**Results: shear modulus, bulk modulus and mean nearest-neighbour distance of crystals that contain lanthanum**

This page collects the shear modulus, bulk modulus and mean nearest-neighbour distance of 10 crystals that contain lanthanum, as calculated with PBEsol in CP2K 2026.2. The mean atomic mass depends only on the formula, so it is not an outcome of the calculations.

| crystal | shear modulus (GPa) | bulk modulus (GPa) | mean nearest-neighbour distance (Å) | mean atomic mass (u) |
|---|---|---|---|---|
| KLaTi2O6 (P4/mmm) | 81.3 | 190.7 | 2.095 | 37 |
| KLaTi2O6 (Fm-3m) | 115.8 | 193.9 | 2.108 | 37 |
| LaLuO3 (P3m1) | 29.9 | 132.2 | 2.271 | 72 |
| LaTeF (P4/nmm) | 33.7 | 75.1 | 2.830 | 95 |
| LaScAl4 (F-43m) | 43.7 | 75.3 | 2.935 | 49 |
| LaAl2 (cubic Laves) | 48.0 | 68.2 | 3.035 | 64 |
| LaTlSe2 (R-3m) | 21.6 | 40.2 | 3.087 | 125 |
| LaSb (rock salt) | 31.1 | 57.1 | 3.247 | 130 |
| LaIn (CsCl type) | 21.6 | 54.2 | 3.388 | 127 |
| Ca3La3Pb2 (R-3m) | 21.9 | 33.1 | 3.543 | 119 |

The 3 crystals that contain oxygen have a mean shear modulus of 75.7 GPa, compared with 31.7 GPa for the rest. There is a general tendency here: where the mean atomic mass is higher, the shear modulus is usually lower. One exception is LaSb against LaTlSe2: LaSb has the higher mean atomic mass (130 u against 125 u), yet its shear modulus is higher, at 31.1 GPa compared with 21.6 GPa.